### Calculated minimum optical phonon frequency and formation energy of crystals that contain silicon

We have now completed optB88-vdW calculations in CP2K for 8 crystals that contain silicon, and the table below gives the resulting minimum optical phonon frequency and formation energy for each of them.

| crystal | structure | min. optical phonon at Γ (cm⁻¹) | formation energy (eV/atom) |
|---|---|---|---|
| Si7Ge4Sn3 | Cm | 51.37 | 0.1038 |
| Si2Ge3Sn | Imm2 | 63.42 | 0.0619 |
| SiGe | P3m1 | 56.05 | 0.0390 |
| HfSiC2 | R3m | 142.27 | −0.1555 |
| WSi2 | I4/mmm | 240.05 | −0.1651 |
| HfSi | Cmmm | 98.03 | −0.4475 |
| La2AlSi | Amm2 | 70.73 | −0.5938 |
| SiS2 | CdI2 type | 229.27 | −0.6794 |

The formation energy ranges from −0.6794 eV/atom for SiS2 up to 0.1038 eV/atom for Si7Ge4Sn3. On the whole, crystals with a higher formation energy tend to have a lower minimum optical phonon frequency, although the trend is not without exceptions.

This tendency does not hold everywhere. HfSiC2 has a higher formation energy than La2AlSi (−0.1555 eV/atom against −0.5938 eV/atom), yet its minimum optical phonon frequency of 142.27 cm⁻¹ is higher than the 70.73 cm⁻¹ of La2AlSi. For the rest of the table the mean formation energy is −0.4083 eV/atom, whereas for the 3 crystals that contain germanium it is 0.0682 eV/atom.